Each row below is one of 9 crystals that contain magnesium, with its mean nearest-neighbour distance, elastic constant C33 and Young's modulus as calculated by UPET using PET-MAD-S 1.6.

<table>
<tr><th>crystal</th><th>mean nearest-neighbour distance (Å)</th><th>C33 (GPa)</th><th>Young's modulus (GPa)</th></tr>
<tr><td>Mg2Cu5 (I4/mmm)</td><td>2.5707</td><td>100.4</td><td>90.78</td></tr>
<tr><td>Li2MgSn (P6_3/mmc)</td><td>2.8112</td><td>61.0</td><td>55.32</td></tr>
<tr><td>MgPb2S3 (P-3m1)</td><td>2.8457</td><td>109.0</td><td>82.05</td></tr>
<tr><td>La2MgTlAg4 (P4/mmm)</td><td>3.1119</td><td>66.3</td><td>18.73</td></tr>
<tr><td>MgSiN2 (P3m1)</td><td>1.7790</td><td>369.0</td><td>242.31</td></tr>
<tr><td>MgAg2GeTe4 (I-4)</td><td>2.6872</td><td>50.1</td><td>36.11</td></tr>
<tr><td>Li6Mg5Al (P3m1)</td><td>2.8783</td><td>66.0</td><td>36.69</td></tr>
<tr><td>Mg2SiSnN4 (I-4)</td><td>1.8847</td><td>203.7</td><td>216.86</td></tr>
<tr><td>MgCu5Se3S3 (P3m1)</td><td>2.2836</td><td>117.8</td><td>50.27</td></tr>
</table>

As a rule of thumb for this set, the higher the Young's modulus, the smaller the mean nearest-neighbour distance, with some exceptions. The trend does not hold for MgPb2S3 and MgAg2GeTe4. MgPb2S3 has a higher Young's modulus than MgAg2GeTe4 (82.05 GPa and 36.11 GPa). Its mean nearest-neighbour distance of 2.8457 Å is still larger than the 2.6872 Å of MgAg2GeTe4.